For each of 6 crystals of space group P-4m2, the table gives the mean nearest-neighbour distance, density and effective hole mass as calculated with r2SCAN+D3(BJ)-ATM in the unnamed plane-wave code.

| crystal | mean nearest-neighbour distance (Å) | density (g/cm³) | hole mass (mₑ) |
|---|---|---|---|
| LaNbO4 | 2.15 | 6.54 | 5.8 |
| LuNbO4 | 2.06 | 8.26 | 1.5 |
| ScNbO4 | 2.00 | 5.33 | 1.3 |
| Al3CuP2Se2 | 2.37 | 3.63 | 0.7 |
| MgCdSe2 | 2.58 | 4.50 | 0.4 |
| CuInS2 | 2.35 | 4.80 | 0.2 |

The mean nearest-neighbour distance ranges from 2.00 Å for ScNbO4 to 2.58 Å for MgCdSe2. The table shows a broad inverse relation between mean nearest-neighbour distance and density: a larger mean nearest-neighbour distance usually accompanies a lower density. A deviation: LaNbO4 has mean nearest-neighbour distance 2.15 Å and density 6.54 g/cm³, while ScNbO4 has mean nearest-neighbour distance 2.00 Å and density 5.33 g/cm³. Although the mean nearest-neighbour distance of LaNbO4 is larger, its density is higher.